The table below collects the outward shift of the neighbours, maximum shift of a host atom and defect formation energy for 8 point defects in crystals that contain scandium, computed with PBEsol in Quantum ESPRESSO.

```
crystal,crystal structure,defect,mean outward shift of neighbours (Å),max. shift of a host atom (Å),defect formation energy (eV)
CuScO2,R-3m,"Sc vacancy, cell of 27 atoms",0.26,0.320,10.5
ScIr2,cubic Laves,"Ir-on-Sc antisite, cell of 24 atoms",-0.06,0.170,1.5
ScTaPb2O6,Amm2,"Pb vacancy, cell of 29 atoms",0.24,0.647,4.0
ScIn3N4,Pm-3m,"N vacancy (next to 6 In), cell of 31 atoms",0.01,0.011,1.8
Sc5InN6,P2/m,"N vacancy (site 1 of 4), cell of 23 atoms",0.04,0.153,2.4
YScTa2O8,P2,"Ta vacancy (site 1 of 2), cell of 23 atoms",0.29,0.860,17.7
YScN2,Cm,"Y-on-Sc antisite (site 1 of 3), cell of 36 atoms",0.06,0.076,0.5
YSc2AlO6,Cm,"Y-on-Sc antisite (site 1 of 2), cell of 30 atoms",0.09,0.203,0.5
```

Most of the time, the crystal with the higher defect formation energy is also the one with the larger maximum shift of a host atom. One exception is the N vacancy in ScIn3N4 against the Y-on-Sc antisite in YSc2AlO6: the N vacancy in ScIn3N4 has the higher defect formation energy (1.8 eV against 0.5 eV), yet its maximum shift of a host atom is smaller, 0.011 Å against 0.203 Å. Split the table into the 4 crystals that contain oxygen and the others, and the mean defect formation energy is 8.2 eV for the first group and 1.6 eV for the second.

Every defect is neutral. Its energy is for atoms exchanged with the pure elements.